Calculated minimum optical phonon frequency, volume per atom and Young's modulus of crystals that contain selenium

This table collects the minimum optical phonon frequency, volume per atom and Young's modulus of 15 crystals that contain selenium. The values come from Stillinger-Weber calculations carried out in LAMMPS.

```
crystal       structure  min. optical phonon at Γ (cm⁻¹)  volume per atom (Å³)  Young's modulus (GPa)
Cd3Hg4Se3S4         R3m                             24.6                26.218                   71.4
Hg5Te2Se2S         Imm2                             32.2                29.589                   45.0
Cd2Hg3Te4Se        Imm2                             35.9                32.631                   45.2
Hg6Te3SeS2         P31m                             43.7                29.625                   43.8
Zn2Hg2Te2SeS       Pmm2                             45.9                27.180                   58.1
Zn2Hg2Te3Se          Pm                             46.0                29.531                   51.5
Hg3SeS2              Cm                             48.0                26.076                   59.6
Zn3Cd3Te5Se          Cm                             48.1                29.931                   60.5
Hg5Se2S3             Cm                             50.8                26.276                   58.6
Zn5Te4Se           Imm2                             51.8                27.198                   65.1
Zn2HgTe2Se         Imm2                             54.9                28.143                   53.9
Zn3HgSe4             Cm                             60.5                23.998                   72.1
Zn4TeSe2S          Amm2                             79.1                23.596                   89.6
Cd3SeS2           I-4m2                             95.5                25.760                   93.1
Zn2Cd2TeSe3        Fmm2                             99.1                26.597                   77.2
```

The volume per atom and the Young's modulus broadly move in opposite directions across the table. Zn3Cd3Te5Se and Zn2HgTe2Se depart from this. Zn3Cd3Te5Se has the larger volume per atom (29.931 Å³ against 28.143 Å³), yet its Young's modulus is higher (60.5 GPa against 53.9 GPa). Averaged over the 10 crystals that contain tellurium, the volume per atom is 28.402 Å³. The remaining crystals average 25.666 Å³. Of all entries, Cd2Hg3Te4Se has the largest volume per atom, at 32.631 Å³. Zn4TeSe2S has the smallest, at 23.596 Å³.